Calculated values of band gap and net spin moment per atom are given for 7 crystals that contain titanium. The calculations used PBE+U in SIESTA. Structures come from an earlier relaxation with PBE. The mean atomic mass is not a calculated result but follows from the formula.

```
crystal	structure	band gap (eV)	mean atomic mass (u)	net moment per atom (μB)
TiMnO3	R-3	2.537	30.2	0.00
MgTi2MnO6	R3	2.566	27.1	0.50
HfTi2VO8	Cm	1.554	37.8	0.08
TiCoO3	R-3	2.025	31.0	0.60
YTiAl2O6	Imm2	2.321	28.7	0.10
TiVO4	P2_1/m	1.526	27.1	0.17
Ti2MnCdO6	R3	2.437	35.9	0.50
```

The net spin moment per atom of TiCoO3 is the largest in the table, at 0.60 μB, and that of TiMnO3 the smallest, at 0.00 μB. The mean atomic mass does not follow the net spin moment per atom in any clear way here.

Whether each of these crystals can actually be made is not settled by such calculations. Some are known only on paper.